# Table of calculated bulk modulus and mean nearest-neighbour distance for crystals of three elements

Listed below are the bulk modulus and mean nearest-neighbour distance of 10 crystals of three elements, as calculated with r2SCAN using VASP 6.6.1.

```
crystal          structure  bulk modulus (GPa)  mean nearest-neighbour distance (Å)
GaB3N4               P-43m              319.54                               1.6513
LaGaO3    cubic perovskite              205.42                               2.1021
PdPt3S4               Fmmm              135.12                               2.3220
AgGaS2               P-4m2               69.29                               2.3602
Al3SbAs2             I-4m2               68.68                               2.5093
TiNbSi2             P4/mmm              136.52                               2.5582
Cs2ReCl6             Fm-3m               13.27                               2.6614
GaInSb2              P-4m2               46.68                               2.7193
Sn4TeS3              Pm-3m               55.70                               2.9862
SnPb3Se4              Cmmm               51.81                               3.0549
```

The mean nearest-neighbour distance ranges from 1.6513 Å for GaB3N4 to 3.0549 Å for SnPb3Se4. Where the mean nearest-neighbour distance is larger, the bulk modulus is mostly lower. An exception to this trend is TiNbSi2: its mean nearest-neighbour distance is larger than that of AgGaS2 (2.5582 Å vs 2.3602 Å), yet its bulk modulus is higher (136.52 GPa vs 69.29 GPa). Another deviation is observed for Sn4TeS3 and Cs2ReCl6. The larger mean nearest-neighbour distance is obtained for Sn4TeS3 (2.9862 Å, against 2.6614 Å for Cs2ReCl6), but the bulk modulus of Sn4TeS3, 55.70 GPa, is higher than the value of 13.27 GPa obtained for Cs2ReCl6.